### Computed median optical transition energy, refractive index at 589 nm and onset of strong absorption for crystals that contain lead

We computed the median optical transition energy, refractive index at 589 nm and onset of strong absorption of 6 crystals that contain lead at the r2SCAN (shifted to the RS-DDH gap) level in VASP 6.6.1, and the table gathers the values. The mean atomic mass listed alongside is simply derived from each formula.

```
crystal                    median optical transition energy (eV)  mean atomic mass (u)  refractive index at 589 nm  onset of absorption above 10 per μm (eV)
PbTiO3 (P4mm)                                               7.98                    61                       2.391                                     4.826
Ti2SnPbO6 (I4mm)                                            7.64                    52                       2.426                                     3.770
SnPbO3 (cubic perovskite)                                   7.62                    75                       2.292                                     4.681
HfPbO3 (cubic perovskite)                                   7.38                    87                       2.427                                     4.242
PbZrO3 (cubic perovskite)                                   7.07                    69                       2.476                                     4.131
PbTiO3 (cubic perovskite)                                   6.43                    61                       2.777                                     3.653
```

The refractive index at 589 nm and the onset of strong absorption largely run against each other here: a higher refractive index at 589 nm usually comes with a lower onset of strong absorption. PbTiO3 (P4mm) and SnPbO3 run against this pattern. PbTiO3 (P4mm) has the higher refractive index at 589 nm (2.391 vs. 2.292), and still its onset of strong absorption, 4.826 eV, is higher than the 4.681 eV found for SnPbO3. The onset of strong absorption ranges from 3.653 eV for PbTiO3 (cubic perovskite) to 4.826 eV for PbTiO3 (P4mm).